**Calculated formation energies for crystals that contain arsenic**

This table holds formation energies for 8 crystals that contain arsenic. The values come from RPA@r2SCAN calculations run in VASP. All structures used here come from a prior relaxation with r2SCAN. The column for mean atomic mass is taken from the formula, not from the calculations.

| crystal | structure | formation energy (eV/atom) | mean atomic mass (u) |
|---|---|---|---|
| AlB3As3N | P3m1 | 0.2432 | 37 |
| PtAs | NiAs type | -0.2207 | 135 |
| In2BiAs | P-4m2 | -0.1059 | 128 |
| CuGeAsS | R3m | -0.2944 | 61 |
| B2SbAs | R3m | 0.1024 | 55 |
| BAs | rock salt | 0.8641 | 43 |
| Li9SbAs2 | Immm | -0.7689 | 28 |
| BaAs | P-6m2 | -1.2057 | 106 |

BAs tops the table in formation energy with 0.8641 eV/atom, while BaAs comes last with -1.2057 eV/atom. We see no clear relation between the mean atomic mass and the formation energy here. The 3 crystals that contain boron have a mean formation energy of 0.4032 eV/atom. The others average -0.5191 eV/atom.